**Overview of maximum zone-centre phonon frequency without LO shift, mean nearest-neighbour distance, minimum optical phonon frequency and bulk modulus in crystals that contain zinc**

The maximum zone-centre phonon frequency without LO shift, mean nearest-neighbour distance, minimum optical phonon frequency and bulk modulus shown here for 11 crystals that contain zinc come from rigid-ion Morse calculations run in LAMMPS.

| crystal | max. phonon at Γ, no LO shift (cm⁻¹) | mean nearest-neighbour distance (Å) | min. optical phonon at Γ (cm⁻¹) | bulk modulus (GPa) |
|---|---|---|---|---|
| Ca3ZnO4 (Pm-3m) | 576 | 2.340 | −187 | 125.0 |
| Ca4ZnO5 (I4/mmm) | 698 | 2.268 | −180 | 123.4 |
| Mg5Zn2O7 (I4/mmm) | 697 | 2.098 | 90 | 173.6 |
| Sc2ZnO4 (spinel) | 742 | 2.049 | 178 | 167.6 |
| MnZnO2 (Pmc2_1) | 621 | 1.987 | 83 | 113.5 |
| Mg3Zn4O7 (Imm2) | 696 | 1.967 | 51 | 137.8 |
| Li2ZnGeO4 (C2/m) | 820 | 1.950 | 177 | 145.5 |
| TiZn2SnO6 (C2/m) | 832 | 1.937 | 107 | 147.8 |
| MgZnGe2O6 (R3) | 865 | 1.876 | 169 | 189.4 |
| ZnSiO3 (C2/m) | 932 | 1.788 | −205 | 186.0 |
| ZnSiO3 (R3c) | 936 | 1.772 | 169 | 189.6 |

With 189.6 GPa, ZnSiO3 (R3c) has the highest bulk modulus listed, while MnZnO2 has the lowest at 113.5 GPa. As a rule, a higher bulk modulus goes with a higher maximum zone-centre phonon frequency without LO shift in this table, though not in every case. One exception is Mg5Zn2O7: its bulk modulus is higher than that of Li2ZnGeO4 (173.6 GPa against 145.5 GPa), yet its maximum zone-centre phonon frequency without LO shift is lower (697 cm⁻¹ against 820 cm⁻¹).

Where the table gives a negative phonon frequency, the frequency is in fact imaginary. This means the structure is not stable in this form.